**A table of maximum shift of a host atom and outward shift of the neighbours for point defects in crystals that contain silicon**

The table lists the maximum shift of a host atom and outward shift of the neighbours of 11 point defects in crystals that contain silicon. All values were calculated with Tersoff in LAMMPS.

```
crystal	crystal structure	defect	max. shift of a host atom (Å)	mean outward shift of neighbours (Å)
SiGe2	Imma	Si-on-Ge antisite (next to 2 Ge and 2 Si), cell of 30 atoms	0.03	-0.03
Si5Ge3	P3m1	Ge-on-Si antisite (site 3 of 5), cell of 32 atoms	0.04	0.03
Si11Ge3	R3m	Ge vacancy (next to 4 Ge), cell of 41 atoms	0.14	0.06
SiC	R3m	C vacancy (site 2 of 5), cell of 39 atoms	0.18	0.11
SiGe7	Pmm2	Ge vacancy (site 5 of 5), cell of 31 atoms	0.21	0.16
Si2Ge	Cm	Si vacancy (site 2 of 8), cell of 35 atoms	0.23	0.19
Si3Ge	C2/m	Si vacancy (next to 2 Ge and 2 Si), cell of 31 atoms	0.25	0.17
SiGe	Imm2	Si vacancy (site 4 of 5), cell of 49 atoms	0.28	0.22
Si7C	P-43m	C-on-Si antisite (next to 4 Si), cell of 32 atoms	0.33	-0.33
SiO2	P2_1	O vacancy (site 1 of 4), cell of 35 atoms	1.01	-0.30
SiGe3	C2/m	Ge vacancy (site 3 of 6), cell of 31 atoms	2.50	-0.63
```

The largest maximum shift of a host atom in the table belongs to the Ge vacancy in SiGe3 (2.50 Å). The smallest maximum shift of a host atom belongs to the Si-on-Ge antisite in SiGe2 (0.03 Å). In this table, maximum shift of a host atom and outward shift of the neighbours show no clear relation.